### A table of defect formation energy, outward shift of the neighbours and maximum shift of a host atom for calcium vacancies

To get a feel for how such data can be read, we start from a table of 12 calcium vacancies. Their defect formation energy, outward shift of the neighbours and maximum shift of a host atom were calculated with PBEsol in the unnamed plane-wave code.

| crystal | crystal structure | defect | defect formation energy (eV) | mean outward shift of neighbours (Å) | max. shift of a host atom (Å) |
|---|---|---|---|---|---|
| BaCaAu2Sb2 | P-3m1 | Ca vacancy, cell of 23 atoms | 3.3 | -0.045 | 0.119 |
| CaCuP | P6_3/mmc | Ca vacancy, cell of 23 atoms | 3.6 | -0.021 | 0.072 |
| CaHg | Cmmm | Ca vacancy, +1% biaxial strain in the (110) plane, cell of 31 atoms | 1.0 | 0.036 | 0.084 |
| Ba2CaWO6 | I4/m | Ca vacancy, cell of 39 atoms | 9.4 | 0.045 | 0.172 |
| CaC2 | I4/mmm | Ca vacancy, cell of 47 atoms | 8.2 | 0.045 | 0.121 |
| Ca3As2P | P-62m | Ca vacancy (site 2 of 2), cell of 35 atoms | 4.0 | 0.058 | 0.131 |
| CaSO4 | Cmcm | Ca vacancy, cell of 47 atoms | 11.1 | 0.091 | 0.165 |
| Ca2VO3 | C2/m | Ca vacancy, cell of 47 atoms | 2.4 | 0.133 | 0.176 |
| CaCuO2 | P4/mmm | Ca vacancy, cell of 31 atoms | 7.1 | 0.137 | 0.139 |
| CaLa2S4 | I-42d | Ca vacancy, cell of 27 atoms | 5.6 | 0.187 | 0.605 |
| SrCaF4 | P4/mmm | Ca vacancy, cell of 47 atoms | 13.8 | 0.256 | 0.267 |
| CaCl2O4 | – | Ca vacancy, sheet, cell of 27 atoms | 8.1 | 0.436 | 0.475 |

Of all the crystals listed, the Ca vacancy in CaLa2S4 has the largest maximum shift of a host atom (0.605 Å) and the Ca vacancy in CaCuP the smallest (0.072 Å). There is a clear trend between the maximum shift of a host atom and the outward shift of the neighbours. On the whole, the crystals with a larger maximum shift of a host atom also show a larger outward shift of the neighbours. An exception can be found in the Ca vacancy in Ba2CaWO6 and the Ca vacancy in CaCuO2. With 0.172 Å, the Ca vacancy in Ba2CaWO6 has a larger maximum shift of a host atom than the Ca vacancy in CaCuO2 with 0.139 Å, yet its outward shift of the neighbours (0.045 Å) is smaller than the outward shift of the neighbours of the Ca vacancy in CaCuO2 (0.137 Å).

In this example the defects carry no charge, and their energies are for atoms exchanged with the pure elements.